# Computed mean nearest-neighbour distance, band gap and formation energy for a set of crystals of space group P-3m1 that contain oxygen

For 8 crystals of space group P-3m1 that contain oxygen, the mean nearest-neighbour distance, band gap and formation energy were calculated with r2SCAN in GPAW 26.7.0 and are given in the table.

```
crystal    mean nearest-neighbour distance (Å)  band gap (eV)  formation energy (eV/atom)
Mg3SeO2                                  2.291          0.000                       −2.11
ZnCd5O6                                  2.305          0.182                       −1.26
Ca3SeO2                                  2.547          1.752                       −2.71
Sr3SeO2                                  2.720          2.115                       −2.61
LaAl2BiO6                                1.965          2.577                       −2.66
LaScAl2O6                                1.934          3.999                       −3.34
ZrHf2O6                                  2.189          4.087                       −3.72
La2O3                                    2.440          4.233                       −3.68
```

Of all entries, ZnCd5O6 has the highest formation energy, at −1.26 eV/atom, and ZrHf2O6 the lowest, at −3.72 eV/atom. Crystals with a larger band gap mostly have a lower formation energy. ZnCd5O6 goes against this: its band gap is larger than that of Mg3SeO2 (0.182 eV against 0.000 eV), yet its formation energy is higher (−1.26 eV/atom against −2.11 eV/atom). The series Mg3SeO2 −2.11 eV/atom, Ca3SeO2 −2.71 eV/atom, Sr3SeO2 −2.61 eV/atom changes one element down a group, but the formation energy does not move consistently. The mean formation energy is −3.23 eV/atom among the 3 crystals that contain lanthanum and −2.48 eV/atom among the rest.